Minimum direct gap and formation energy of crystals that contain bromine

For each of 10 crystals that contain bromine, the minimum direct gap and formation energy were calculated with r2SCAN+D4, using VASP, and are entered in the table.

```
crystal,structure,minimum direct gap (eV),formation energy (eV/atom)
Cs2IBr,P4/mmm,4.6,-2.05
CsCaIBr2,Pmma,4.5,-2.28
Cs3SbBr6,Fm-3m,3.2,-1.63
Zn2BrN,P3m1,0.4,-0.35
Cs3BiBr6,Fm-3m,3.8,-1.70
TeBr2,rutile,1.0,-0.32
InSb2BrO4,P4/mmm,2.0,-1.56
NaInBr4,P3m1,0.2,-1.09
K2IBr,P4/mmm,4.2,-1.93
RbCaIBr2,Pmma,4.2,-2.22
```

Where the minimum direct gap is larger, the formation energy tends to be lower. Compare TeBr2 with NaInBr4: TeBr2 has the larger minimum direct gap (1.0 eV against 0.2 eV) but the higher formation energy (-0.32 eV/atom against -1.09 eV/atom). Range of minimum direct gap: from 0.2 eV for NaInBr4 up to 4.6 eV for Cs2IBr. Mean minimum direct gap: 4.4 eV for the 4 crystals that contain iodine, 1.8 eV for the rest.